For 6 crystals that contain sulfur, the table gives the degree of spin polarisation near the Fermi level, net spin moment per atom and density of states near the Fermi level that the unnamed code yields at the r2SCAN+rVV10 level. A relaxation with PBE precedes these calculations and fixes the structures.

```
crystal  structure  degree of spin polarisation (%)  net moment per atom (μB)  DOS within 0.2 eV of the Fermi level (states/eV per atom)
NiBiSO2       P4mm                               11                       0.3                                                        0.5
VPbS3     P6_3/mmc                               81                       0.1                                                        0.7
SrVS3     P6_3/mmc                               90                       0.2                                                        0.5
BaVS3     P6_3/mmc                               91                       0.2                                                        0.5
VMnB2S6        R-3                              100                       0.6                                                        0.4
MnBiSO2       P4mm                              100                       0.8                                                        0.1
```

Crystals with a higher degree of spin polarisation near the Fermi level mostly have a lower density of states near the Fermi level. One exception involves VPbS3 and NiBiSO2. The degree of spin polarisation near the Fermi level of VPbS3 is higher (81 % against 11 %), but its density of states near the Fermi level is higher (0.7 states/eV per atom against 0.5 states/eV per atom).